The band gap, surface energy and mean nearest-neighbour distance of films with (0001) faces that contain oxygen

Here we collect calculated values of the band gap, surface energy and mean nearest-neighbour distance for 13 films with (0001) faces that contain oxygen. Every value comes from PBE calculations run in Quantum ESPRESSO.

| crystal | crystal structure | film | band gap (eV) | surface energy (J/m²) | mean nearest-neighbour distance (Å) |
|---|---|---|---|---|---|
| La2O3(0001) | P-3m1 | 18.5 Å | 3.993 | 0.6 | 2.44 |
| Sc2O3(0001) | P-3m1 | 5.5 Å | 3.934 | 0.4 | 2.13 |
| ScInO3(0001) | R-3 | 19.4 Å | 2.833 | 1.1 | 2.08 |
| GaInO3(0001) | R-3 | 14.3 Å | 1.587 | 1.0 | 2.01 |
| Al2O3(0001) | R-3c | 17.5 Å | 4.767 | 1.5 | 1.84 |
| ZnSnO3(0001) | R-3 | 4.8 Å | 2.395 | 0.3 | 1.95 |
| Ti2O3(0001) | R-3c | 9.3 Å | 0.000 | 1.5 | 1.95 |
| InCu3O2(0001) | R-3m | 6.5 Å | 0.895 | 0.1 | 1.94 |
| LiTaO3(0001) | R-3 | 4.8 Å | 4.522 | 0.2 | 1.94 |
| Y2O3(0001) | R-3c | 5.0 Å | 2.006 | 1.3 | 2.11 |
| MgSnO3(0001) | R-3 | 4.8 Å | 3.015 | 0.8 | 1.95 |
| In2O3(0001) | R-3c | 12.3 Å | 1.223 | 1.0 | 2.11 |
| SiO2(0001) | P3_121 | 7.3 Å | 3.512 | 2.2 | 1.59 |

Across the table, the mean nearest-neighbour distance does not follow the surface energy in any clear way. The surface energy ranges from 0.1 J/m² for InCu3O2(0001) up to 2.2 J/m² for SiO2(0001).